For 19 point defects in crystals that contain aluminium I have computed the maximum gap near the Fermi level and distance to the site's neighbours with r2SCAN, using VASP 6.6.1. The results are collected in the table below.

```
crystal,crystal structure,defect,max. gap near the Fermi level (eV),mean distance to neighbours (Å)
AlGaO3,R32,25% Zn,4.14,2.06
Mg2Al3GaO8,Cm,"Si-doped, cell of 28 atoms",3.81,1.90
ScAl2GaO6,R3,"Ge-doped, cell of 40 atoms",3.18,2.08
Sc2AlGaO6,Cm,25% Mg,2.86,1.96
AlN,zinc blende,"P-doped, cell of 54 atoms",2.82,2.17
AlGa3O6,R3,"Hg-doped, cell of 40 atoms",2.80,2.24
Al3GaP4,Cc,6.25% C,1.74,2.03
Al3As2P,I-4m2,"Ge-doped, cell of 30 atoms",1.70,2.49
Al4GaAs5,Cm,12.5% Cd,1.58,2.62
AlAgO2,R-3m,"Pb-doped, cell of 28 atoms",1.07,2.22
AlGa5As4P2,Pmm2,"Si-doped, cell of 24 atoms",1.04,2.34
InAlSb2,R3m,"Si-doped, cell of 28 atoms",0.94,2.51
AlGa3InAs5,Imm2,10% Si,0.92,2.41
Al4Ga2Sb3As3,Cm,11.1% Se,0.87,2.58
SrAlSnH,P3m1,"P-doped, cell of 36 atoms",0.85,2.46
AlGaInAs3,Imm2,6.67% Se,0.83,2.65
Al2GaIn4P7,R3m,25% Zn,0.74,2.40
AlAgTe2,I-42d,25% Sn,0.39,2.92
AlCd2AgTe4,Amm2,25% Fe,0.32,2.67
```

Looking down the table, I see that the crystals with a larger maximum gap near the Fermi level mostly show a smaller distance to the site's neighbours. I note an exception in Al4GaAs5 with 12.5% Cd and Al2GaIn4P7 with 25% Zn. Although Al4GaAs5 with 12.5% Cd has a larger maximum gap near the Fermi level (1.58 eV) than Al2GaIn4P7 with 25% Zn (0.74 eV), its distance to the site's neighbours of 2.62 Å is larger than the 2.40 Å found for Al2GaIn4P7 with 25% Zn. The largest maximum gap near the Fermi level in the table belongs to AlGaO3 with 25% Zn and the smallest to AlCd2AgTe4 with 25% Fe.